**Formation energy, mean nearest-neighbour distance and density calculated for crystals that contain gallium**

The table gives the formation energy, mean nearest-neighbour distance and density calculated for 12 crystals that contain gallium. The calculations were performed with VASP at the PBEsol level. Unlike the other columns, the mean atomic mass is determined by the composition alone and was not calculated.

| crystal | structure | formation energy (eV/atom) | mean nearest-neighbour distance (Å) | mean atomic mass (u) | density (g/cm³) |
|---|---|---|---|---|---|
| BaGa2Si2O8 | P-3 | -2.6230 | 1.737 | 35.5 | 3.86 |
| GaB3P4 | Amm2 | -0.2114 | 2.014 | 28.3 | 3.46 |
| GaIn4N5 | Imm2 | -0.1150 | 2.074 | 59.9 | 6.81 |
| Ga3AlN4 | Pm-3m | -0.4713 | 2.091 | 36.5 | 6.63 |
| Y2ScAlGa4N8 | C2/m | -0.8772 | 2.110 | 40.0 | 6.10 |
| Sc2AlGa3In2N8 | C2/m | -0.6601 | 2.137 | 41.7 | 6.60 |
| Al2Ga2P3Cl3 | C2 | -0.5833 | 2.355 | 39.3 | 3.28 |
| Ga3In3SbP5 | P31m | -0.2342 | 2.432 | 69.2 | 4.80 |
| GaFe3 | Fm-3m | -0.1247 | 2.453 | 59.3 | 8.67 |
| Ga3In2As5 | R3m | -0.2382 | 2.497 | 81.3 | 5.42 |
| AlGa3Bi2As2 | Cm | -0.0852 | 2.529 | 100.5 | 6.20 |
| Nb4AlGa3 | Pmmm | -0.2749 | 2.801 | 76.0 | 7.82 |

Of all entries, Nb4AlGa3 shows the largest mean nearest-neighbour distance (2.801 Å) and BaGa2Si2O8 the smallest (1.737 Å). Crystals with a higher mean atomic mass tend to have a larger mean nearest-neighbour distance as well. Contrary to this tendency, GaIn4N5 has a higher mean atomic mass than Al2Ga2P3Cl3 (59.9 u against 39.3 u), while its mean nearest-neighbour distance is smaller (2.074 Å against 2.355 Å).